Notes on mean nearest-neighbour distance and surface energy of films with (10-10) faces

Below are the mean nearest-neighbour distance and surface energy for 11 films with (10-10) faces. All values are my own calculations, done with MACE-MPA-0 in MACE.

```
crystal             crystal structure    film  mean nearest-neighbour distance (Å)  surface energy (J/m²)
VGaC2(10-10)                   P6_3mc  14.3 Å                               1.9003                   1.46
ReB2(10-10)                  P6_3/mmc   7.5 Å                               1.9228                   2.59
LuSc2N3(10-10)                  P-3m1   8.4 Å                               2.1052                   2.59
HfTiN2(10-10)                   P-3m1  10.7 Å                               2.1339                   1.60
NbMn(10-10)                      R-3m   5.2 Å                               2.4401                   1.34
Al6Co2CuIr3(10-10)              P-3m1   3.6 Å                               2.4570                   2.11
In3Ni2(10-10)                   P-3m1  11.5 Å                               2.6168                   1.05
IrRu(10-10)                     P-3m1   4.7 Å                               2.6270                   2.72
Ru(10-10)                         hcp  18.6 Å                               2.6503                   2.87
Al(10-10)                         hcp   7.4 Å                               2.8202                   0.76
Hf(10-10)                         hcp   8.3 Å                               3.0225                   1.82
```

I see no clear relation between mean nearest-neighbour distance and surface energy in this table. I get the highest surface energy for Ru(10-10), at 2.87 J/m², and the lowest surface energy for Al(10-10), at 0.76 J/m². Similar mean nearest-neighbour distance does not mean similar surface energy here: VGaC2(10-10) (1.9003 Å, 1.46 J/m²) and ReB2(10-10) (1.9228 Å, 2.59 J/m²).